Calculated values of the formation energy, effective electron mass and band gap are reported for 12 crystals that contain oxygen. SIESTA 5.4.2 was used throughout, with PBE as the method.

| crystal | structure | formation energy (eV/atom) | electron mass (mₑ) | band gap (eV) |
|---|---|---|---|---|
| Y2BiSbO7 | Imma | −2.30 | 0.65 | 2.61 |
| NaLaHf2O6 | Amm2 | −3.27 | 0.91 | 3.67 |
| ScInO3 | R-3 | −2.57 | 0.43 | 2.91 |
| Hf2SiSnO8 | Cmm2 | −2.67 | 0.44 | 2.57 |
| TiO2 | I4_1/amd | −3.13 | 0.58 | 2.07 |
| YScSi2O7 | C2/m | −3.18 | 2.20 | 4.44 |
| ZrHfCd2O6 | R3 | −2.50 | 0.34 | 2.28 |
| MgGe2O5 | P-1 | −1.90 | 0.29 | 2.02 |
| BaSrZr2O6 | P4/mmm | −3.40 | 0.50 | 3.12 |
| AlGaCu2O4 | P-3m1 | −1.67 | 0.48 | 1.20 |
| GaBiO3 | R-3c | −1.43 | 0.44 | 2.32 |
| ZrHf2SiO8 | I-4m2 | −3.23 | 0.59 | 4.07 |

The highest formation energy in the table is found for GaBiO3 (−1.43 eV/atom), and the lowest for BaSrZr2O6 (−3.40 eV/atom). A larger band gap is generally accompanied by a lower formation energy, although the trend is not strict. A deviation is observed for Y2BiSbO7 compared with TiO2. Its band gap is larger (2.61 eV against 2.07 eV), but its formation energy (−2.30 eV/atom) is higher than that of TiO2 (−3.13 eV/atom).